Overview of the density of states near the Fermi level and defect formation energy of point defects in crystals that contain phosphorus

Using Quantum ESPRESSO with PBE, I obtained the density of states near the Fermi level and defect formation energy of 10 point defects in crystals that contain phosphorus, listed in the table below.

| crystal | crystal structure | defect | DOS within 0.4 eV of the Fermi level (states/eV per atom) | defect formation energy (eV) |
|---|---|---|---|---|
| Nb4CoP | P4/mcc | Co vacancy, cell of 23 atoms | 1.0 | 2.7 |
| Ti2P | P-62m | Ti-on-P antisite (site 1 of 2), cell of 27 atoms | 0.8 | 6.0 |
| Mg2Ni3P | R-3m | P vacancy, cell of 23 atoms | 0.5 | 2.6 |
| AlGaSbP | R3m | P vacancy, cell of 27 atoms | 0.2 | 2.6 |
| ZnSnAsP | R3m | Zn-on-Sn antisite, cell of 28 atoms | 0.2 | 0.1 |
| Ga4P3N | P-43m | N vacancy, cell of 31 atoms | 0.1 | 2.0 |
| In2PN | R3m | H interstitial, cell of 29 atoms | 0.1 | −0.5 |
| AlGa5P2N4 | P3m1 | Ga vacancy (site 1 of 5), cell of 35 atoms | 0.1 | −0.1 |
| Ga2SbP | P3m1 | Sb-on-P antisite, cell of 36 atoms | 0.1 | 0.3 |
| GaB5PN5 | P3m1 | N-on-P antisite, cell of 48 atoms | 0.0 | −2.4 |

There is a general tendency for the defect formation energy to be higher when the density of states near the Fermi level is higher. The tendency does not hold for the Zn-on-Sn antisite in ZnSnAsP and the N vacancy in Ga4P3N. The density of states near the Fermi level of the Zn-on-Sn antisite in ZnSnAsP is higher (0.2 states/eV per atom, against 0.1 states/eV per atom for the N vacancy in Ga4P3N). Its defect formation energy is lower (0.1 eV, against 2.0 eV). Of the crystals in the table, the Co vacancy in Nb4CoP has the highest density of states near the Fermi level (1.0 states/eV per atom) and the N-on-P antisite in GaB5PN5 the lowest (0.0 states/eV per atom).